## Computed electron affinity and ionisation energy, films that contain silicon

The data set covers 12 films that contain silicon. Their electron affinity and ionisation energy are computed values, from PBE calculations run in CP2K. The crystal structures had been relaxed beforehand with PBEsol, not with the method used for these calculations.

```
crystal         crystal structure              film  electron affinity (eV)  ionisation energy (eV)
In2Si2O7(110)                C2/m            15.6 Å                   4.857                     7.3
LaTaSi2O8(100)              I-4m2             3.4 Å                   5.001                     6.7
ZnSiN2(100)                Pna2_1             7.9 Å                   3.467                     5.7
ZrSiO4(110)                 F-43m             5.8 Å                   4.192                     5.3
TiSiC2(10-10)              P6_3mc             8.4 Å                   4.371                     5.0
SiC(10-10)               wurtzite  13.3 Å, H-capped                   2.244                     4.9
Si3Ge(100)                 Pmn2_1  11.6 Å, H-capped                   3.604                     4.6
SiGe5C2(11-20)               P3m1             3.6 Å                   4.146                     4.6
SiGe4Sn(100)                 Imm2   8.2 Å, H-capped                   3.691                     4.5
TiNiSi(110)          half-Heusler             9.8 Å                   4.043                     4.1
Mg4SiGe(11-20)               R-3m             4.5 Å                   3.325                     3.8
CaMgSi(001)                  Pnma             4.1 Å                   2.140                     2.7
```

LaTaSi2O8(100) has the largest electron affinity of all entries, at 5.001 eV. At the other end is CaMgSi(001), with 2.140 eV. There is a broad tendency for a larger electron affinity to go with a higher ionisation energy. SiGe5C2(11-20) and ZnSiN2(100) go against this tendency. The electron affinity of SiGe5C2(11-20) is larger (4.146 eV compared with 3.467 eV), but its ionisation energy, at 4.6 eV, is lower than the 5.7 eV of ZnSiN2(100). The 3 crystals that contain oxygen have a mean electron affinity of 4.683 eV. For the remaining entries the mean is 3.448 eV.